# Calculated mean nearest-neighbour distance, minimum direct gap and density for crystals that contain aluminium

The mean nearest-neighbour distance, minimum direct gap and density in the following table were computed in SIESTA with optB88-vdW, for 11 crystals that contain aluminium.

| crystal | structure | mean nearest-neighbour distance (Å) | minimum direct gap (eV) | density (g/cm³) |
|---|---|---|---|---|
| Al3B5N8 | Imm2 | 1.5804 | 2.0 | 2.449 |
| LiAlO2 | P3m1 | 1.7967 | 1.9 | 2.652 |
| ScAlN2 | P3m1 | 1.9718 | 3.1 | 3.293 |
| KAlMo2O8 | P-3m1 | 1.8738 | 3.7 | 3.397 |
| Al4Sb3P | P-43m | 2.5549 | 1.1 | 3.748 |
| AlIn2AsP2 | P3m1 | 2.5351 | 0.4 | 4.206 |
| Al2InSb3 | P3m1 | 2.7317 | 0.4 | 4.542 |
| AlBiS3 | R3c | 2.4986 | 1.7 | 4.973 |
| Ga3AlN4 | Cm | 1.9416 | 2.2 | 5.235 |
| Sr2NbAlO6 | P4/mmm | 2.0995 | 1.0 | 5.289 |
| LuAlGa2Se6 | R3 | 2.5673 | 0.4 | 5.636 |

Taking the 3 crystals that contain nitrogen on their own, their minimum direct gap averages 2.4 eV, against 1.3 eV for the rest. On the whole, the minimum direct gap tends to be smaller where the mean nearest-neighbour distance is larger. Compare ScAlN2 and LiAlO2: the mean nearest-neighbour distance is larger for ScAlN2 (1.9718 Å, against 1.7967 Å), but the minimum direct gap is larger (3.1 eV, against 1.9 eV). The same happens with KAlMo2O8 and Al3B5N8. Although KAlMo2O8 has a larger mean nearest-neighbour distance than Al3B5N8 (1.8738 Å versus 1.5804 Å), it has a minimum direct gap of 3.7 eV, which is larger than the 2.0 eV found for Al3B5N8.